## Calculated ionisation energy, electron affinity and band gap for films that contain nitrogen

The table lists the ionisation energy, electron affinity and band gap of 12 films that contain nitrogen, calculated with PBEsol in CP2K 2026.2. Before these calculations, the structures were relaxed with PBE.

| crystal | crystal structure | film | ionisation energy (eV) | electron affinity (eV) | band gap (eV) |
|---|---|---|---|---|---|
| BN(110) | zinc blende | 10.3 Å | 6.6 | 4.27 | 2.4 |
| Si2GeN4(010) | P2_1/m | 4.5 Å | 6.1 | 5.53 | 0.6 |
| Ga3AlN4(11-20) | P3m1 | 8.0 Å | 5.8 | 4.09 | 1.7 |
| AlN(11-20) | wurtzite | 7.8 Å | 5.8 | 3.15 | 2.6 |
| GaAlN2(100) | Pca2_1 | 5.5 Å | 5.8 | 3.58 | 2.2 |
| ZnGeN2(11-20) | P3m1 | 4.8 Å | 5.7 | 5.23 | 0.4 |
| InAlN2(110) | I-42d | 6.7 Å | 5.3 | 4.42 | 0.9 |
| In3SbAsN(11-20) | P3m1 | 6.3 Å | 4.8 | 4.56 | 0.3 |
| Al3GaPN3(11-20) | P3m1 | 8.2 Å | 4.6 | 3.63 | 1.0 |
| ScAlGaN3(11-20) | P3m1 | 4.6 Å | 4.2 | 3.75 | 0.4 |
| Sc4AlInN6(010) | Cmmm | 6.7 Å | 3.8 | 2.86 | 0.9 |
| Sc2Al5N7(0001) | – | 15 Å, Sc at the surface | 3.6 | 1.10 | 2.6 |

The electron affinity ranges from 1.10 eV for Sc2Al5N7(0001) to 5.53 eV for Si2GeN4(010). In general, the electron affinity decreases as the band gap increases, though not in every case. The trend does not always hold. BN(110) has a larger band gap than Sc4AlInN6(010) (2.4 eV against 0.9 eV), yet its electron affinity is larger: 4.27 eV compared with 2.86 eV.